### Results for crystals of space group P3m1: elastic constant C13 and density

The values in the table come from LDA calculations in SIESTA and give the elastic constant C13 and density of 7 crystals of space group P3m1.

```
crystal   C13 (GPa)  density (g/cm³)
GaAlP2        40.87            3.280
LiInSe2       20.33            4.662
MgSiN2        70.61            3.123
Be2AsI         6.72            4.466
CuAgBr2       48.86            5.706
MgCd2AsP      41.20            5.766
SiSn          29.67            4.593
```

We find no clear connection between the density and the elastic constant C13 of these crystals. MgCd2AsP has the highest density in the table, 5.766 g/cm³, and MgSiN2 has the lowest, 3.123 g/cm³.